# Crystals of space group R3: band gap and formation energy

Using GPAW and PBEsol, I worked out the band gap and formation energy of 9 crystals of space group R3. The results are gathered in the table.

| crystal | band gap (eV) | formation energy (eV/atom) |
|---|---|---|
| Ag6BiPS6 | 1.0 | -0.12 |
| Si14GeSn | 0.0 | 0.14 |
| Li2MoGeS6 | 0.0 | -0.61 |
| CsKSnH6O6 | 3.5 | -1.40 |
| In3BiO6 | 1.7 | -1.51 |
| NiSiBi2O6 | 1.1 | -1.53 |
| NaLiTaNbS6 | 1.2 | -1.04 |
| MgCdGe2O6 | 2.5 | -1.87 |
| Y3AlO6 | 4.6 | -3.42 |

Splitting the table in two, I get a mean band gap of 2.7 eV for the 5 crystals that contain oxygen and of 0.6 eV for the rest. The band gap and the formation energy largely move against each other: the larger the one, the lower the other, as a rule. The tendency does not hold for CsKSnH6O6 compared with NiSiBi2O6. Although the band gap of CsKSnH6O6 is larger (3.5 eV against 1.1 eV), its formation energy, -1.40 eV/atom, is higher than the -1.53 eV/atom of NiSiBi2O6.